**Computed band gap and mean nearest-neighbour distance for crystals that contain aluminium**

We calculated the band gap and mean nearest-neighbour distance of 15 crystals that contain aluminium with rSCAN, using GPAW, and list them in the following table.

```
crystal	band gap (eV)	mean nearest-neighbour distance (Å)
AlN (zinc blende)	4.0	1.8919
AlB2N3 (I-4m2)	3.8	1.6448
ScAlN2 (P3m1)	3.6	1.9375
Ga3AlN4 (P-43m)	2.8	1.9197
ScAlN2 (P-6m2)	2.2	2.0302
Al3AsP2 (P3m1)	1.7	2.3825
AlGaTe5 (I-4)	1.5	2.7018
GaAlSb2 (P-4m2)	0.7	2.6606
Al2CuRu (P4/mmm)	0.0	2.5677
Al2WMo (C2/m)	0.0	2.6884
AlCuRu (half-Heusler)	0.0	2.4373
Al2Pt (antifluorite)	0.0	2.5585
ScAl (Fd-3m)	0.0	2.9264
AlSbAs2 (P3m1)	0.0	2.5299
Al2AsP (P4/mmm)	0.0	2.5752
```

ScAl has the largest mean nearest-neighbour distance (2.9264 Å) and AlB2N3 the smallest mean nearest-neighbour distance (1.6448 Å). Across the table, a larger mean nearest-neighbour distance generally occurs with a smaller band gap. Compared with AlCuRu, AlGaTe5 has a larger mean nearest-neighbour distance (2.7018 Å versus 2.4373 Å) and yet a larger band gap (1.5 eV versus 0.0 eV).